Computed shear modulus, minimum optical phonon frequency and volume per atom of crystals of three elements

The table lists 10 crystals of three elements. For each, the shear modulus, minimum optical phonon frequency and volume per atom come from PET-OMAD-S calculations run in UPET 0.3.1.

```
crystal            shear modulus (GPa)  min. optical phonon at Γ (cm⁻¹)  volume per atom (Å³)
Ge2Pb5C3 (R3m)                   17.49                            22.32                 22.78
Pb5Se3S2 (C2/m)                  23.51                            34.12                 27.32
In5Sb3As2 (I-4m2)                21.66                            35.78                 31.99
AgAuSn (I4/mmm)                  21.06                            40.95                 19.70
Ta5Nb3C8 (R3m)                  146.77                            54.17                 10.98
YSc6N7 (R-3m)                   157.29                            92.34                 11.58
Nb6CN5 (C2/m)                   138.51                           100.94                 10.65
Zr3HfN4 (P-6m2)                 146.68                           103.90                 11.63
Li6MgCl8 (Fm-3m)                 18.52                           109.69                 17.56
ZrTiN2 (P4/mmm)                 145.34                           225.42                 10.65
```

As a tendency, a larger volume per atom goes with a lower minimum optical phonon frequency. Not every pair follows the tendency. Li6MgCl8 has a larger volume per atom than Ta5Nb3C8 (17.56 Å³ against 10.98 Å³), yet its minimum optical phonon frequency of 109.69 cm⁻¹ is higher than the 54.17 cm⁻¹ of Ta5Nb3C8. The minimum optical phonon frequency is highest for ZrTiN2 (225.42 cm⁻¹) and lowest for Ge2Pb5C3 (22.32 cm⁻¹). Averaged over the 4 crystals that contain nitrogen, the minimum optical phonon frequency is 130.65 cm⁻¹, against 49.51 cm⁻¹ for the rest.